# Crystals that contain arsenic: minimum optical phonon frequency, maximum zone-centre phonon frequency without LO shift and formation energy

This entry collects calculated values of the minimum optical phonon frequency, maximum zone-centre phonon frequency without LO shift and formation energy for 6 crystals that contain arsenic. All calculations were carried out in VASP at the PBEsol level.

```json
[
  {"crystal": "Al3AsP2", "structure": "P-3m1", "min. optical phonon at Γ (cm⁻¹)": 107.68, "max. phonon at Γ, no LO shift (cm⁻¹)": 343, "formation energy (eV/atom)": -0.324},
  {"crystal": "B3SbAs2", "structure": "P3m1", "min. optical phonon at Γ (cm⁻¹)": 97.56, "max. phonon at Γ, no LO shift (cm⁻¹)": 694, "formation energy (eV/atom)": 0.168},
  {"crystal": "AlAsS4", "structure": "I-4", "min. optical phonon at Γ (cm⁻¹)": 87.80, "max. phonon at Γ, no LO shift (cm⁻¹)": 448, "formation energy (eV/atom)": -0.409},
  {"crystal": "Al4AsP3", "structure": "Cm", "min. optical phonon at Γ (cm⁻¹)": 86.29, "max. phonon at Γ, no LO shift (cm⁻¹)": 430, "formation energy (eV/atom)": -0.535},
  {"crystal": "Ca4BiAs", "structure": "I4mm", "min. optical phonon at Γ (cm⁻¹)": 70.12, "max. phonon at Γ, no LO shift (cm⁻¹)": 229, "formation energy (eV/atom)": -0.865},
  {"crystal": "Ag3AsO4", "structure": "P-43n", "min. optical phonon at Γ (cm⁻¹)": -35.64, "max. phonon at Γ, no LO shift (cm⁻¹)": 731, "formation energy (eV/atom)": -0.623}
]
```

The formation energy and the minimum optical phonon frequency tend to increase together: where the formation energy is higher, the minimum optical phonon frequency is mostly higher too. The tendency does not hold for B3SbAs2 and Al3AsP2. With a formation energy of 0.168 eV/atom, B3SbAs2 exceeds Al3AsP2 (−0.324 eV/atom) in this respect, but its minimum optical phonon frequency of 97.56 cm⁻¹ is lower than that of Al3AsP2, which is 107.68 cm⁻¹. Among the crystals listed, B3SbAs2 has the highest formation energy, at 0.168 eV/atom, and Ca4BiAs the lowest, at −0.865 eV/atom. Negative entries in this table of phonon frequencies represent imaginary frequencies. Where such a value appears, the structure is not stable in the form considered.